This table collects calculated c-axis product of resistivity and mean free path, volume per atom and density of states near the Fermi level for 9 elemental crystals. The calculations used PBEsol and were carried out in VASP 6.6.1.

| crystal | c-axis product of resistivity and mean free path (×10⁻¹⁶ Ω m²) | volume per atom (Å³) | DOS within 0.2 eV of the Fermi level (states/eV per atom) |
|---|---|---|---|
| Ir (hcp) | 2.70 | 14.1 | 1.154 |
| Pt (R-3m) | 5.84 | 15.1 | 1.837 |
| Pt (I4/mmm) | 3.40 | 15.2 | 1.091 |
| Ta (bcc) | 4.18 | 17.7 | 1.305 |
| Al (I4_1/amd) | 4.33 | 18.8 | 0.494 |
| Sn (hcp) | 6.59 | 26.3 | 0.514 |
| Na (bcc) | 13.95 | 35.9 | 0.454 |
| Ca (hcp) | 15.83 | 40.8 | 1.182 |
| Ba (hcp) | 27.11 | 57.8 | 1.549 |

The largest and smallest values of c-axis product of resistivity and mean free path are found for Ba (27.11 ×10⁻¹⁶ Ω m²) and Ir (2.70 ×10⁻¹⁶ Ω m²) respectively. Ranked by volume per atom, the crystals largely follow the same ranking in c-axis product of resistivity and mean free path, but the match is not exact. Ta is an exception to this: its volume per atom is larger than that of Pt (R-3m) (17.7 Å³ against 15.1 Å³), yet its c-axis product of resistivity and mean free path is smaller (4.18 ×10⁻¹⁶ Ω m² against 5.84 ×10⁻¹⁶ Ω m²).